**Table of density of states near the Fermi level and maximum atomic spin moment for point defects in crystals that contain nickel**

Below are 12 point defects in crystals that contain nickel. For each, the table gives density of states near the Fermi level and maximum atomic spin moment as calculated with WC in FLEUR MaX-R8.1. Structures were relaxed with PBEsol before these calculations.

| crystal | crystal structure | defect | DOS within 0.4 eV of the Fermi level (states/eV per atom) | max. spin moment of an atom (μB) |
|---|---|---|---|---|
| MnNi2Sn | Heusler | 25% In | 0.66 | 3.446 |
| NbAlNi2 | Heusler | Mn-doped, cell of 32 atoms | 0.72 | 3.358 |
| Fe5Co4Ni | Cmmm | 20% Mn | 0.83 | 3.084 |
| FeNi5Pt2 | P4/mmm | 10% Pd | 1.22 | 2.915 |
| FeNi3 | Cu3Au type | Ru-doped, cell of 32 atoms | 0.94 | 2.828 |
| Fe3Co2Ni7 | Pmmm | 14.3% Au | 0.89 | 2.817 |
| TaNi5 | F-43m | Fe-doped, cell of 24 atoms | 0.93 | 2.589 |
| Cr3NiSb4 | P-3m1 | 25% As | 0.71 | 2.535 |
| Co3Ni4Pt | P4/mmm | 25% Cu | 1.19 | 1.748 |
| Ni7Ag | Fm-3m | 14.3% Co | 1.45 | 1.735 |
| Ni | fcc | Au-doped, cell of 27 atoms | 1.50 | 0.681 |
| Ti3Ni13 | P-6m2 | 16.7% V | 1.10 | 0.438 |

The maximum atomic spin moment of MnNi2Sn with 25% In is 3.446 μB, the largest here. The maximum atomic spin moment of Ti3Ni13 with 16.7% V is 0.438 μB, the smallest here. The density of states near the Fermi level mostly runs against the maximum atomic spin moment. A larger maximum atomic spin moment tends to mean a lower density of states near the Fermi level. Compare FeNi5Pt2 with 10% Pd with Cr3NiSb4 with 25% As. FeNi5Pt2 with 10% Pd has the larger maximum atomic spin moment (2.915 μB against 2.535 μB), but its density of states near the Fermi level is higher (1.22 states/eV per atom against 0.71 states/eV per atom).